# Calculated density, effective hole mass and formation energy of crystals that contain aluminium

The density, effective hole mass and formation energy of 9 crystals that contain aluminium were computed with r2SCAN. VASP 6.6.1 was used for all runs, and the table shows the results.

<table>
<tr><th>crystal</th><th>density (g/cm³)</th><th>hole mass (mₑ)</th><th>formation energy (eV/atom)</th></tr>
<tr><td>SrTiAl2O6 (R32)</td><td>4.71</td><td>1.338</td><td>−3.12</td></tr>
<tr><td>AlPO4 (Pnma)</td><td>3.43</td><td>1.820</td><td>−2.86</td></tr>
<tr><td>AlBiO3 (P6_3/mmc)</td><td>7.36</td><td>1.213</td><td>−2.11</td></tr>
<tr><td>ScAl3In2N6 (P3m1)</td><td>4.75</td><td>0.667</td><td>−1.05</td></tr>
<tr><td>ZnAlAsSe (R3m)</td><td>4.49</td><td>0.283</td><td>−0.74</td></tr>
<tr><td>ScAl4Ga2InP8 (Pm)</td><td>3.13</td><td>0.418</td><td>−0.66</td></tr>
<tr><td>Al3Ga3Sb2As4 (Cm)</td><td>4.65</td><td>0.173</td><td>−0.42</td></tr>
<tr><td>Al5Ga3Sb8 (Cm)</td><td>4.67</td><td>0.138</td><td>−0.24</td></tr>
<tr><td>Al2In4B2SbAs7 (Amm2)</td><td>5.20</td><td>0.123</td><td>−0.17</td></tr>
</table>

The formation energy and the effective hole mass tend to move in opposite directions. A higher formation energy usually comes with a smaller effective hole mass. AlPO4 and SrTiAl2O6 go against this. AlPO4 has a higher formation energy (−2.86 eV/atom against −3.12 eV/atom), yet its effective hole mass is larger (1.820 mₑ against 1.338 mₑ). Of all crystals in the table, AlPO4 has the largest effective hole mass and Al2In4B2SbAs7 the smallest.